### Elemental crystals: density and volume per atom

Listed below are the density and volume per atom of 7 elemental crystals. All values were obtained from calculations with LDA in VASP.

| crystal | density (g/cm³) | volume per atom (Å³) |
|---|---|---|
| B (R-3m) | 2.57 | 7.0 |
| Y (R-3m) | 4.92 | 30.0 |
| Zn (P6_3/mmc) | 7.93 | 13.7 |
| Tc (diamond) | 8.01 | 20.1 |
| Bi (fcc) | 11.73 | 29.6 |
| Pt (diamond) | 14.37 | 22.5 |
| W (P6/mmm) | 19.25 | 15.9 |

Within this table, the volume per atom gives no clear indication of the density. The density is obtained as the mean atomic mass divided by the volume per atom. With the mass in u and the volume in Å³, the quotient is multiplied by 1.6605 to give g/cm³. The largest volume per atom in the table is found for Y (30.0 Å³), the smallest for B (7.0 Å³).